**Maximum gap near the Fermi level, change in volume per atom, distance to the site's neighbours and maximum atomic spin moment calculated for point defects in crystals that contain oxygen**

The values in the table were obtained from PBE calculations in Quantum ESPRESSO and cover the maximum gap near the Fermi level, change in volume per atom, distance to the site's neighbours and maximum atomic spin moment of 9 point defects in crystals that contain oxygen.

| crystal | crystal structure | defect | max. gap near the Fermi level (eV) | change in volume (%) | mean distance to neighbours (Å) | max. spin moment of an atom (μB) |
|---|---|---|---|---|---|---|
| CsLiSO4 | P6_3 | Ba-doped, cell of 28 atoms | 3.73 | −0.2 | 3.06 | 0.119 |
| ZrO2 | Ccce | 12.5% N, −3.6% biaxial strain in the (110) plane | 2.39 | 1.2 | 2.43 | 0.511 |
| TiZnO3 | R-3 | Sc-doped, cell of 40 atoms | 3.08 | 0.9 | 2.11 | 0.057 |
| MgZnGe2O6 | R3 | 25% Ga | 2.66 | 0.7 | 2.00 | 0.143 |
| LiAlO2 | P4_12_12 | 12.5% N | 2.94 | 2.3 | 1.99 | 0.555 |
| YAlO3 | P3m1 | 16.7% N | 0.91 | 3.4 | 1.86 | 0.644 |
| Si2N2O | Cmc2_1 | C-doped, cell of 30 atoms | 3.40 | 1.4 | 1.82 | 0.399 |
| NbSi2BiO8 | I-4m2 | V-doped, cell of 36 atoms | 0.66 | 2.0 | 1.75 | 0.270 |
| SiO2 | P6_322 | B-doped, cell of 36 atoms | 5.21 | −3.6 | 1.46 | 0.162 |

On the whole, the maximum atomic spin moment was larger where the change in volume per atom was larger, although the tendency was not strict. The tendency did not hold for Sc-doped TiZnO3 and B-doped SiO2. Although the change in volume per atom of Sc-doped TiZnO3 was larger (0.9 %, compared with −3.6 %), its maximum atomic spin moment came out smaller (0.057 μB, compared with 0.162 μB). A further deviation appeared when V-doped NbSi2BiO8 was compared with ZrO2 with 12.5% N. The maximum atomic spin moment of V-doped NbSi2BiO8 came out smaller (0.270 μB against 0.511 μB), although V-doped NbSi2BiO8 had the larger change in volume per atom (2.0 % against 1.2 %).